We start from a table of 10 crystals that contain germanium. The columns give the Poisson's ratio, minimum optical phonon frequency, elastic constant C44 and transverse speed of sound, which were obtained from PET-MAD-S 1.6 calculations run in UPET.

```
crystal      structure  Poisson's ratio  min. optical phonon at Γ (cm⁻¹)  C44 (GPa)  transverse speed of sound (km/s)
Ac4LiHgGe2        R-3m           0.4182                            45.99       5.20                              0.94
GeSn2Pb            R3m           0.3112                            29.98      15.22                              1.69
HfPt4Ge          P-6m2           0.4216                           -34.39      18.42                              1.30
Si2GeSn2           R3m           0.2835                            36.73      27.18                              2.55
Ga2GeTe          I-42d           0.2708                            63.89      39.06                              2.35
Si9Ge5             R3m           0.2429                            45.62      44.86                              3.80
PtWGe2         Heusler           0.3481                           127.42      54.23                              2.21
Hf4PdPt3Ge4      P-43m           0.3358                            88.24      75.05                              2.13
Ta2Si3Ge          P4mm           0.1704                           125.52     176.94                              3.64
Si3Ge3N8          R-3m           0.1932                           159.55     189.43                              6.30
```

Reading down the Poisson's ratio column, HfPt4Ge has the highest value at 0.4216, and Ta2Si3Ge has the lowest at 0.1704. Here the two properties run against each other: where the Poisson's ratio is higher, the transverse speed of sound is usually lower. A departure from this is found for PtWGe2 and GeSn2Pb. Although the Poisson's ratio of PtWGe2 is higher (0.3481 versus 0.3112), its transverse speed of sound is higher (2.21 km/s versus 1.69 km/s). Among the crystals, 4 contain silicon. Their Poisson's ratio averages 0.2225, and that of the other crystals averages 0.3509. Look at the signs in the phonon table. Any negative entry is how an imaginary frequency is written, and an imaginary frequency tells us the structure is not stable in this form.